# Results for volume per atom, band gap and density of crystals of space group Cm

In the table that follows, 11 crystals of space group Cm are listed together with their volume per atom, band gap and density, as calculated with PBEsol in Quantum ESPRESSO 7.5.

```
crystal,volume per atom (Å³),band gap (eV),density (g/cm³)
ZnHg3Te4,32.960,0.000,7.416
Zr2HfMoN4,11.461,0.000,9.289
Zn3CdHg4Te8,32.091,0.000,6.894
CdPbTe2,29.976,0.000,7.960
Hg5Te4Se,33.519,0.000,7.888
Cd2TeSe,31.195,0.379,5.741
GaSn11,26.018,0.000,7.316
YScIn4N6,15.525,1.297,6.036
MgCdS2,23.616,1.984,3.530
Zr2Ta3NbN3,13.815,0.000,11.489
Ta2Nb2SbAs4P3,17.517,0.000,8.390
```

A tendency is seen for the density to decrease as the band gap increases: crystals with a larger band gap mostly show a lower density. The tendency does not hold for YScIn4N6 and Cd2TeSe. Here YScIn4N6 has the larger band gap (1.297 eV, against 0.379 eV for Cd2TeSe), but its density, 6.036 g/cm³, is higher than the 5.741 g/cm³ found for Cd2TeSe. Of all entries, the density of Zr2Ta3NbN3 is the highest, with 11.489 g/cm³. The density of MgCdS2 is the lowest, with 3.530 g/cm³. The 4 crystals that contain cadmium have a mean density of 6.031 g/cm³, while the mean for the remaining crystals is 8.261 g/cm³.

The band gaps obtained with PBEsol usually fall below the measured values. Some of these crystals exist only on paper, and calculations of this kind do not show which of them can be made.